Calculated change in volume per atom, maximum gap near the Fermi level and distance to the site's neighbours for point defects in crystals that contain germanium

The values in this table are change in volume per atom, maximum gap near the Fermi level and distance to the site's neighbours for 17 point defects in crystals that contain germanium, calculated in the unnamed code at the HSE06 level.

```
crystal,crystal structure,defect,change in volume (%),max. gap near the Fermi level (eV),mean distance to neighbours (Å)
CaGe2O5,Pbam,"Si-doped, cell of 32 atoms",-1.51,4.91,1.7489
GeN2,Pa-3,3.12% F,1.00,3.50,2.0413
ZnGeN2,Pna2_1,"F-doped, cell of 32 atoms",0.98,3.09,2.2173
GeO2,rutile,12.5% Pb,5.93,3.03,2.0783
BaGeB2O6,R-3,"P-doped, cell of 40 atoms",3.92,2.63,1.8846
Ge3N4,P6_3/m,"Se-doped, cell of 42 atoms",0.65,2.28,1.9654
ZnGeP2,I-42d,"Ga-doped, cell of 40 atoms",0.25,1.88,2.3785
CuIrGeS4,Imma,"Si-doped, cell of 28 atoms",-1.14,1.60,2.3245
CdGeP2,I-42d,"Fe-doped, cell of 32 atoms",-1.27,1.45,2.4416
MgGeP2,I-42d,6.25% Ag,-0.26,1.41,2.5009
Na2Ge3P3,C2/m,"Sn-doped, cell of 48 atoms",0.87,1.29,2.7181
GeSn4Te5,I4,"Pb-doped, cell of 40 atoms",1.14,0.91,3.1854
Mg2Ge,antifluorite,"Ca-doped, cell of 24 atoms",2.71,0.65,2.8508
Ag2GeTeS2,Imm2,25% Cd,2.15,0.41,2.6479
Si6Ge3Sn,Imm2,"As-doped, cell of 30 atoms",0.18,0.30,2.4567
ZnGeSb2,I-42d,"Sn-doped, cell of 32 atoms",0.00,0.29,2.6435
In2GeTe,I-42d,"Sb-doped, cell of 32 atoms",2.30,0.27,2.8344
```

Of all the entries, GeO2 with 12.5% Pb comes out with the largest change in volume per atom (5.93 %) and Si-doped CaGe2O5 with the smallest (−1.51 %). Comparing the distance to the site's neighbours with the change in volume per atom across the table, no obvious trend shows up. Averaged over the 3 entries that contain oxygen, the change in volume per atom is 2.78 %, compared with 0.68 % for the remaining ones.